I ran PBE+D3(BJ) calculations in CP2K for 8 films that contain aluminium, and the table below gives the electron affinity and minimum direct gap that came out of them. Before these calculations, the structures were relaxed with PBE.

| crystal | crystal structure | film | electron affinity (eV) | minimum direct gap (eV) |
|---|---|---|---|---|
| Al2Ga2InAs5(010) | Cm | 8.2 Å | 3.94 | 1.31 |
| Al2GaAsN2(100) | P2_1 | 5.2 Å | 3.92 | 1.84 |
| Ga3AlAs4(010) | Cm | 4.1 Å | 3.73 | 1.88 |
| AlIn2As3(11-20) | P3m1 | 4.3 Å | 3.46 | 1.85 |
| AlIn4P5(100) | I-4 | 13.9 Å | 3.35 | 1.12 |
| LiAlS2(11-20) | R3m | 3.8 Å | 3.11 | 3.58 |
| AlBN2(11-20) | – | 9 Å, N at the surface | 2.55 | 2.64 |
| LiAlO2(11-20) | R-3m | 8.5 Å | 2.33 | 3.53 |

LiAlS2(11-20) comes out with the largest minimum direct gap in the table (3.58 eV), and AlIn4P5(100) with the smallest minimum direct gap (1.12 eV). The minimum direct gap tends to move opposite to the electron affinity, in the sense that crystals whose electron affinity is larger mostly have a smaller minimum direct gap. An example that does not follow the pattern is Al2GaAsN2(100), whose electron affinity of 3.92 eV exceeds the 3.35 eV of AlIn4P5(100), while the minimum direct gap of Al2GaAsN2(100) (1.84 eV) is larger than that of AlIn4P5(100) (1.12 eV).